# Mean nearest-neighbour distance and density calculated for crystals of space group C2/m that contain nitrogen

Calculations with PBE, run in CP2K, gave the mean nearest-neighbour distance and density of 10 crystals of space group C2/m that contain nitrogen, which are listed in the table.

| crystal | mean nearest-neighbour distance (Å) | density (g/cm³) |
|---|---|---|
| VMo3N2 | 2.07 | 8.536 |
| Ti5C2N3 | 2.12 | 5.176 |
| Hf2Ti3N5 | 2.13 | 9.002 |
| Sc3AlInN5 | 2.17 | 5.114 |
| HfTa2Nb4N7 | 2.18 | 11.003 |
| HfNb2N3 | 2.18 | 10.148 |
| Sc4InN5 | 2.23 | 5.114 |
| ZrHf3N4 | 2.25 | 12.148 |
| ZrHf6N7 | 2.25 | 12.794 |
| Hf2CN | 2.26 | 13.195 |

The largest mean nearest-neighbour distance in the table was found for Hf2CN (2.26 Å), the smallest mean nearest-neighbour distance for VMo3N2 (2.07 Å). A higher density tended to go with a larger mean nearest-neighbour distance in this set. Against this tendency, Hf2Ti3N5 had a higher density than Sc4InN5 (9.002 g/cm³ against 5.114 g/cm³) but a mean nearest-neighbour distance that was smaller (2.13 Å against 2.23 Å).